Crystals of space group R3m: densities of states near the Fermi level

In this experiment 13 crystals of space group R3m were calculated with optB88-vdW in VASP, and their densities of states near the Fermi level are set out below. No relaxation was performed at this stage. The structures had already been relaxed with r2SCAN. The mean atomic mass is not a calculated result. It follows directly from the chemical formula.

```
crystal    DOS within 0.2 eV of the Fermi level (states/eV per atom)  mean atomic mass (u)
TaMoC2                                                         0.642                  75.2
HfNb2VC4                                                       0.428                  57.9
HfWMoC2                                                        0.680                  96.5
VMoC2                                                          0.700                  42.7
TaNb3VN5                                                       0.582                  58.1
MoSiC2                                                         0.390                  37.0
HfTaNb2C4                                                      0.312                  74.2
HfTiNb2C4                                                      0.316                  57.5
TiWMoC2                                                        0.710                  70.3
AlGa4Sb4N                                                      0.125                  80.7
TaWMoC2                                                        0.537                  97.0
HfNb2CrC4                                                      0.402                  58.0
MoGeC2                                                         0.392                  48.2
```

No clear relation between the mean atomic mass and the density of states near the Fermi level appears in this table.